Crystals of space group Cmc2_1 that contain tellurium and their lattice parameter a and lattice parameter b

We calculated the lattice parameter a and lattice parameter b of 6 crystals of space group Cmc2_1 that contain tellurium with PBE+D3(BJ), using VASP, and collected the results in the table. The mean atomic mass is not a calculated result. It follows directly from the formula.

| crystal | a (Å) | b (Å) | mean atomic mass (u) |
|---|---|---|---|
| In2Te5 | 4.3202 | 16.29 | 123.95 |
| ZrPbTe4 | 4.0526 | 15.97 | 134.80 |
| HfGeTe4 | 3.9696 | 15.61 | 126.92 |
| ZrGeTe4 | 3.9663 | 15.68 | 112.38 |
| HfSiTe4 | 3.9327 | 15.51 | 119.50 |
| ZrTiTe4 | 3.6931 | 14.77 | 108.25 |

There is a clear tendency in the table. Crystals whose lattice parameter b is larger usually have a lattice parameter a that is larger. One pair that goes against it is ZrGeTe4 (lattice parameter b 15.68 Å, lattice parameter a 3.9663 Å) and HfGeTe4 (lattice parameter b 15.61 Å, lattice parameter a 3.9696 Å). ZrGeTe4 has the larger lattice parameter b, yet its lattice parameter a is smaller. In2Te5 has the largest lattice parameter b, 16.29 Å, and ZrTiTe4 the smallest, 14.77 Å.